Calculated values, HSE06 in the unnamed plane-wave code: mean nearest-neighbour distance and bulk modulus for 8 crystals that contain bismuth, one row per crystal.

<table>
<tr><th>crystal</th><th>structure</th><th>mean nearest-neighbour distance (Å)</th><th>bulk modulus (GPa)</th></tr>
<tr><td>Ca2ScBiO6</td><td>R-3</td><td>2.1248</td><td>134</td></tr>
<tr><td>CuBiO2</td><td>R-3m</td><td>1.9603</td><td>109</td></tr>
<tr><td>AuBi</td><td>NiAs type</td><td>2.8982</td><td>84</td></tr>
<tr><td>BiSb7</td><td>R3m</td><td>2.9133</td><td>36</td></tr>
<tr><td>Tl4Bi3Sb</td><td>I4/mmm</td><td>3.3160</td><td>34</td></tr>
<tr><td>In4Bi3Sb</td><td>I4mm</td><td>3.0486</td><td>33</td></tr>
<tr><td>BaCaLi2Bi2</td><td>P-3m1</td><td>3.0601</td><td>32</td></tr>
<tr><td>Ba2SrCaLi4Bi4</td><td>C2/m</td><td>3.0556</td><td>31</td></tr>
</table>

The bulk modulus and the mean nearest-neighbour distance tend to move in opposite directions in this table, although a few rows break the pattern. Tl4Bi3Sb and Ba2SrCaLi4Bi4 do not fit the trend: bulk modulus 34 GPa against 31 GPa, yet mean nearest-neighbour distance 3.3160 Å against 3.0556 Å, so the mean nearest-neighbour distance of Tl4Bi3Sb is larger. The mean nearest-neighbour distance of Tl4Bi3Sb, 3.3160 Å, is the largest mean nearest-neighbour distance here, while that of CuBiO2, 1.9603 Å, is the smallest mean nearest-neighbour distance.